Calculations with LDA in GPAW give the densities of states near the Fermi level of the 20 crystals of three elements listed in the table below. All crystal structures were first relaxed with a different method, namely PBEsol, and then used in these calculations. Unlike the other columns, the mean atomic mass is not calculated but follows from the formula alone.

| crystal | mean atomic mass (u) | DOS within 0.2 eV of the Fermi level (states/eV per atom) |
|---|---|---|
| VSiC2 (R3m) | 25.76 | 0.532 |
| AlMoN2 (R-3m) | 37.74 | 0.289 |
| TiMoSi4 (F222) | 42.69 | 0.366 |
| MnNi2Si (Heusler) | 50.10 | 0.710 |
| Ni2SiGe (Pmc2_1) | 54.53 | 0.278 |
| Ce2CuO4 (I4/mmm) | 58.25 | 1.714 |
| KTiSe2 (R3m) | 61.23 | 0.790 |
| PdRu3Si4 (Amm2) | 65.25 | 0.473 |
| Ta2NbSi6 (C222) | 69.26 | 0.373 |
| Cs2WCl6 (Fm-3m) | 73.60 | 1.275 |
| ZrTaC2 (R-3m) | 74.05 | 0.285 |
| LiIn2Cu (F-43m) | 75.03 | 0.272 |
| NbVSe4 (Cmmm) | 76.62 | 0.750 |
| SiGeSn2 (C222) | 84.53 | 0.421 |
| Al3InSb4 (Pmm2) | 85.35 | 0.619 |
| Ni3PdSn4 (Pm) | 94.67 | 0.294 |
| CuAgSn2 (P3m1) | 102.21 | 0.437 |
| HfCoSb (half-Heusler) | 119.73 | 1.223 |
| In2NiAu (P3m1) | 121.33 | 0.489 |
| GaPt2Sb (Pmn2_1) | 145.41 | 0.258 |

One looks in vain here for a clear link between the mean atomic mass and the density of states near the Fermi level. For Cs2WCl6 the mean atomic mass is 73.60 u, for LiIn2Cu it is 75.03 u, hardly different. The density of states near the Fermi level of the two, 1.275 states/eV per atom and 0.272 states/eV per atom, differs clearly. The density of states near the Fermi level spans a range from 0.258 states/eV per atom for GaPt2Sb up to 1.714 states/eV per atom for Ce2CuO4.